**Table of density of states near the Fermi level, density and mean nearest-neighbour distance: crystals of space group Fmm2**

For 15 crystals of space group Fmm2 I calculated the density of states near the Fermi level, density and mean nearest-neighbour distance with PBEsol, using GPAW. The results are in the table.

| crystal | DOS within 0.2 eV of the Fermi level (states/eV per atom) | density (g/cm³) | mean nearest-neighbour distance (Å) |
|---|---|---|---|
| Cs4Si3S3 | 0.26 | 3.455 | 2.739 |
| Na3SbAs2Cl2 | 0.37 | 3.614 | 2.755 |
| Li2VSe2 | 0.53 | 3.666 | 2.510 |
| Cs4Si3Se3 | 0.27 | 3.876 | 2.849 |
| Cs4Ge3S3 | 0.27 | 3.970 | 2.813 |
| Cs2OsBr3Cl3 | 0.64 | 4.783 | 2.673 |
| Al3InCu2 | 0.35 | 5.689 | 2.566 |
| Al3Cu2Rh | 0.38 | 6.225 | 2.472 |
| Tl2OsBr3Cl3 | 0.50 | 6.541 | 2.615 |
| Mo3Si4Ge2 | 0.11 | 7.283 | 2.596 |
| Al3Cu2Ir | 0.38 | 8.016 | 2.463 |
| TaNbWSi6 | 0.26 | 8.195 | 2.642 |
| W2MoSi4Ge2 | 0.11 | 9.579 | 2.601 |
| Ta3Si4Ge2 | 0.27 | 9.883 | 2.685 |
| Co2Sn3Pb | 0.54 | 10.307 | 2.709 |

Tl2OsBr3Cl3 and W2MoSi4Ge2 have nearly the same mean nearest-neighbour distance (2.615 Å and 2.601 Å) but clearly different densities of states near the Fermi level: 0.50 states/eV per atom and 0.11 states/eV per atom. I see no clear relation between mean nearest-neighbour distance and density of states near the Fermi level in this table.